For 12 crystals of space group R3m that contain bromine, formation energy and lattice parameter c were calculated with PBE+D3(BJ), using GPAW 26.7.0. The results are collected below.

```json
[
  {"crystal": "TaAsBr", "formation energy (eV/atom)": -0.401, "c (Å)": 18.9041},
  {"crystal": "Pt2PBr", "formation energy (eV/atom)": -0.214, "c (Å)": 19.0495},
  {"crystal": "MoAsBr", "formation energy (eV/atom)": -0.261, "c (Å)": 19.3124},
  {"crystal": "Mg2BiBr", "formation energy (eV/atom)": -0.481, "c (Å)": 19.4893},
  {"crystal": "AlAuPBr", "formation energy (eV/atom)": -0.252, "c (Å)": 19.9942},
  {"crystal": "CaMgPBr", "formation energy (eV/atom)": -1.395, "c (Å)": 20.0719},
  {"crystal": "MgCuPBr", "formation energy (eV/atom)": -0.588, "c (Å)": 20.1959},
  {"crystal": "ZnCdAsBr", "formation energy (eV/atom)": -0.270, "c (Å)": 20.2568},
  {"crystal": "Zn2PBr", "formation energy (eV/atom)": -0.414, "c (Å)": 20.3090},
  {"crystal": "Zn2AsBr", "formation energy (eV/atom)": -0.352, "c (Å)": 20.3127},
  {"crystal": "AlCuAsBr", "formation energy (eV/atom)": -0.069, "c (Å)": 20.5171},
  {"crystal": "Cd2AsBr", "formation energy (eV/atom)": -0.318, "c (Å)": 21.3180}
]
```

The lattice parameter c ranges from 18.9041 Å for TaAsBr to 21.3180 Å for Cd2AsBr. Compared crystal by crystal, formation energy and lattice parameter c follow no recognizable pattern. Not every crystal here is known to exist outside calculations, and this kind of calculation does not show which ones can be made.